### Computed data for films that contain lithium: ionisation energy, electron affinity and band gap

We calculated the ionisation energy, electron affinity and band gap of 13 films that contain lithium with PBE in CP2K 2026.2. The table collects the results. Before the calculations, each structure was relaxed with PBEsol.

| crystal | crystal structure | film | ionisation energy (eV) | electron affinity (eV) | band gap (eV) |
|---|---|---|---|---|---|
| LiF(110) | rock salt | 15.6 Å | 7.3 | 0.976 | 6.347 |
| NaLiCl2(110) | P4/mmm | 5.4 Å | 7.0 | 1.513 | 5.486 |
| Li2BrCl(11-20) | P3m1 | 16.0 Å | 7.4 | 2.147 | 5.213 |
| LiNbO3(0001) | R-3 | 18.9 Å | 6.9 | 2.928 | 3.987 |
| LiAlO2(11-20) | R-3m | 8.4 Å | 5.9 | 2.380 | 3.550 |
| LiGeBO4(100) | I-4 | 9.0 Å | 7.2 | 3.856 | 3.343 |
| LiAlS2(11-20) | P3m1 | 7.5 Å | 6.3 | 3.551 | 2.747 |
| LiAgCl2(10-10) | R-3m | 5.4 Å | 6.1 | 3.479 | 2.598 |
| LiInO2(100) | I4_1/amd | 8.7 Å | 5.6 | 3.640 | 1.935 |
| Li2ZrN2(10-11) | P-3m1 | 10.0 Å | 3.6 | 2.287 | 1.296 |
| LiMgN(001) | Pnma | 12.5 Å | 2.8 | 2.278 | 0.500 |
| LiTa2AgTe6(010) | C2/m | 3.7 Å | 4.9 | 4.409 | 0.474 |
| LiAsSe2(110) | C2/m | 5.4 Å | 5.1 | 4.694 | 0.426 |

The crystals with a larger band gap mostly also have a higher ionisation energy. One exception is LiNbO3(0001), whose band gap (3.987 eV) is larger than that of LiGeBO4(100) (3.343 eV) while its ionisation energy (6.9 eV) is lower than that of LiGeBO4(100) (7.2 eV). Of all entries, LiF(110) has the largest band gap and LiAsSe2(110) the smallest band gap, with 6.347 eV and 0.426 eV. The mean band gap is 4.432 eV for the 3 crystals that contain chlorine and 2.461 eV for the others.